### Change in volume per atom and substitution energy for aluminium-doped crystals

The change in volume per atom and substitution energy of 10 aluminium-doped crystals in this table come from r2SCAN+D3(BJ)-ATM calculations in the unnamed code.

| crystal | crystal structure | defect | change in volume (%) | substitution energy (eV) |
|---|---|---|---|---|
| SiC | P6_3mc | Al-doped, cell of 32 atoms | 1.041 | 1.78 |
| MgInAg2F7 | Imma | Al-doped, cell of 44 atoms | -2.844 | -4.34 |
| Si3Ge2C | Cm | Al-doped, cell of 36 atoms | 0.179 | -0.20 |
| SiO2 | P4_2/mnm | Al-doped, cell of 24 atoms | 1.773 | 1.16 |
| In5AgSe4S4 | P-42m | Al-doped, cell of 28 atoms | -1.657 | -0.92 |
| HfB2 | P6/mmm | Al-doped, cell of 54 atoms | 2.080 | 3.81 |
| SrGa2Au2 | Cmme | Al-doped, cell of 30 atoms | -0.204 | -0.16 |
| Ga2Mo2C | P6_3/mmc | Al-doped, cell of 40 atoms | -0.009 | 0.03 |
| Sn4As3P | Pm-3m | Al-doped, cell of 32 atoms | -1.578 | -0.30 |
| GaAgSe2 | I-42d | Al-doped, cell of 40 atoms | -0.110 | -0.77 |

- Where the substitution energy is higher, the change in volume per atom is usually larger too.
- Compare Al-doped SiC and Al-doped SiO2: the substitution energy is higher for Al-doped SiC (1.78 eV, against 1.16 eV), but the change in volume per atom is smaller (1.041 %, against 1.773 %).
- 3 crystals here contain silver. Their substitution energy averages -2.01 eV, against 0.87 eV for the others.
- Al-doped HfB2 has the highest substitution energy in the table, 3.81 eV, and Al-doped MgInAg2F7 the lowest, -4.34 eV.

Defect energies are for neutral defects, with atoms exchanged with the pure elements.